# Results for crystals that contain aluminium: maximum zone-centre phonon frequency without LO shift and minimum optical phonon frequency

For 7 crystals that contain aluminium, maximum zone-centre phonon frequency without LO shift and minimum optical phonon frequency were calculated with PBE in CP2K and are tabulated below.

```
crystal	max. phonon at Γ, no LO shift (cm⁻¹)	min. optical phonon at Γ (cm⁻¹)
AlBiAsP (P3m1)	431.45	40.5
Al3Ir (Cu3Au type)	359.63	124.2
Al3InSb4 (Amm2)	315.03	38.3
AlW (WC type)	366.62	177.4
TaAl (P4/mmm)	294.05	208.2
La2AlPtSn2 (Imm2)	315.34	-29.9
AlAs (wurtzite)	349.96	71.9
```

Sorting by the minimum optical phonon frequency gives no clear trend in the maximum zone-centre phonon frequency without LO shift.

The table reports imaginary frequencies as negative numbers. Where they occur, the structure is not stable in this form.